The table below lists the effective electron mass, volume per atom and band gap of 14 crystals that contain oxygen, calculated with PBE+D3(BJ) in VASP 6.6.1. Unlike the other columns, the mean atomic mass is determined by the formula alone and is not a result of the calculations.

```
crystal      structure  electron mass (mₑ)  mean atomic mass (u)  volume per atom (Å³)  band gap (eV)
CaH2O2           P-3m1                0.48                  14.8                  10.6           4.31
GeCN2O              Cc                0.69                  25.7                   9.8           3.83
Hg3B2O6           R-3c                1.48                  65.4                  14.2           2.51
InClO             Pmmn                0.33                  55.4                  19.8           2.36
TeO2              Pbca                0.51                  53.2                  15.2           2.07
LiInP2O6            C2                0.67                  28.0                  11.9           1.93
MgZnSnO4        Pmc2_1                0.25                  38.9                  11.6           1.82
Sr3Ga2Cl2O5     I4/mmm                0.32                  46.1                  15.4           1.74
YAgH4O4           P2/m                0.43                  26.5                  10.6           1.62
GaIn3O6             R3                0.16                  51.0                  12.2           1.26
SnO             Cmc2_1                0.27                  67.4                  17.5           1.17
ScInO3            P3m1                0.29                  41.6                  13.0           1.17
Sb2CO5            Imm2                0.56                  41.9                  13.0           1.08
SiSb2O5           Imm2                0.56                  44.0                  15.2           0.60
```

The volume per atom is largest for InClO (19.8 Å³) and smallest for GeCN2O (9.8 Å³). Crystals with a larger volume per atom tend to have a higher mean atomic mass as well. One departure from the trend involves Sr3Ga2Cl2O5 and Hg3B2O6: Sr3Ga2Cl2O5 has the larger volume per atom of the two (15.4 Å³ versus 14.2 Å³) but the lower mean atomic mass (46.1 u versus 65.4 u). SiSb2O5 and GaIn3O6 likewise do not follow the tendency. With 15.2 Å³, the volume per atom of SiSb2O5 is larger than the 12.2 Å³ of GaIn3O6, but its mean atomic mass (44.0 u) is lower than that of GaIn3O6 (51.0 u).